Indium vacancies in crystals that contain sulfur: outward shift of the neighbours, defect formation energy and maximum shift of a host atom

I ran PBE+D3(BJ) calculations in VASP on 9 indium vacancies in crystals that contain sulfur, and the table below collects their outward shift of the neighbours, defect formation energy and maximum shift of a host atom.

| crystal | crystal structure | defect | mean outward shift of neighbours (Å) | defect formation energy (eV) | max. shift of a host atom (Å) |
|---|---|---|---|---|---|
| In4TeSeS2 | P3m1 | In vacancy (site 1 of 4), cell of 31 atoms | -0.734 | 1.28 | 2.61 |
| Ga2In2SeS3 | P3m1 | In vacancy (next to 1 Ga and 3 S), cell of 31 atoms | -0.383 | 2.55 | 1.69 |
| GaInS2 | R3m | In vacancy, cell of 27 atoms | 0.214 | 2.62 | 1.50 |
| GaIn3Se3S | P3m1 | In vacancy (next to 1 In and 3 Se), cell of 31 atoms | -0.777 | 2.73 | 1.24 |
| In4Te2SeS | P3m1 | In vacancy (site 1 of 4), cell of 31 atoms | 0.249 | 2.49 | 1.24 |
| In2SeS | P-6m2 | In vacancy (next to 1 In and 3 S), cell of 31 atoms | 0.134 | 2.92 | 1.22 |
| InS | P-6m2 | In vacancy (site 2 of 2), +3% biaxial strain in the (0001) plane, cell of 31 atoms | 0.129 | 2.86 | 1.19 |
| GaIn3Se2S2 | R3m | In vacancy (next to 1 Ga and 3 S), cell of 31 atoms | 0.088 | 3.25 | 1.18 |
| In4TeSe2S | P3m1 | In vacancy (site 3 of 4), cell of 31 atoms | -0.723 | 2.63 | 1.15 |

For maximum shift of a host atom, the range runs from 1.15 Å for the In vacancy in In4TeSe2S up to 2.61 Å for the In vacancy in In4TeSeS2. On the whole, a larger maximum shift of a host atom mostly comes with a lower defect formation energy here. Compare the In vacancy in In2SeS with the In vacancy in In4TeSe2S: the In vacancy in In2SeS has the larger maximum shift of a host atom (1.22 Å versus 1.15 Å), but a defect formation energy (2.92 eV) that is higher than that of the In vacancy in In4TeSe2S (2.63 eV). All defects are neutral. Their energies refer to atoms exchanged with the pure elements.